# Calculated formation energy, transverse speed of sound and Poisson's ratio for crystals that contain barium

Listed below are the formation energy, transverse speed of sound and Poisson's ratio of 7 crystals that contain barium. The values were calculated with UPET 0.3.1 at the PET-OMAD-S level.

```
crystal            formation energy (eV/atom)  transverse speed of sound (km/s)  Poisson's ratio
Ba5Br8Cl2 (P4/n)                       -2.410                             1.510             0.31
Ba4I5Cl3 (Pm)                          -2.193                             1.432             0.32
Ba3PbSe4 (Pm-3m)                       -1.642                             1.889             0.28
BaAuAs (P6_3/mmc)                      -0.909                             1.913             0.27
Ba2Mg4Sb3As (Cm)                       -0.809                             2.375             0.23
Ba3Ge7Pb2 (C2/m)                       -0.288                             1.643             0.29
BaNaAl8 (Cmmm)                         -0.057                             2.979             0.28
```

Crystals with a higher formation energy tend to show a higher transverse speed of sound as well. This tendency is not followed by Ba3Ge7Pb2 and BaAuAs. Although the formation energy of Ba3Ge7Pb2 is higher (-0.288 eV/atom against -0.909 eV/atom), its transverse speed of sound of 1.643 km/s is lower than the 1.913 km/s of BaAuAs.